Calculated mean nearest-neighbour distance and density of states near the Fermi level of crystals of three elements

PBE calculations in VASP 6.6.1 gave the mean nearest-neighbour distance and density of states near the Fermi level listed here for 8 crystals of three elements.

```
crystal            mean nearest-neighbour distance (Å)  DOS within 0.2 eV of the Fermi level (states/eV per atom)
VMoN2 (P6_3/mmc)                                  2.10                                                       0.31
AgInTe2 (P-42_1m)                                 2.89                                                       0.27
Y4PS3 (Pm-3m)                                     2.78                                                       0.37
Hf4VC5 (R-3m)                                     2.27                                                       0.29
Ti2NiSi6 (Immm)                                   2.48                                                       0.59
Ni2PdSn (F-43m)                                   2.66                                                       0.68
Mg3Sn2S2 (R-3m)                                   2.66                                                       0.41
LiCuSi2 (Cmcm)                                    2.45                                                       0.21
```

No clear link between mean nearest-neighbour distance and density of states near the Fermi level appears in these values. Of all entries, Ni2PdSn has the highest density of states near the Fermi level, at 0.68 states/eV per atom, while LiCuSi2 has the lowest, at 0.21 states/eV per atom. Ti2NiSi6 and LiCuSi2 almost match in mean nearest-neighbour distance (2.48 Å against 2.45 Å). Their densities of states near the Fermi level, 0.59 states/eV per atom and 0.21 states/eV per atom, do not.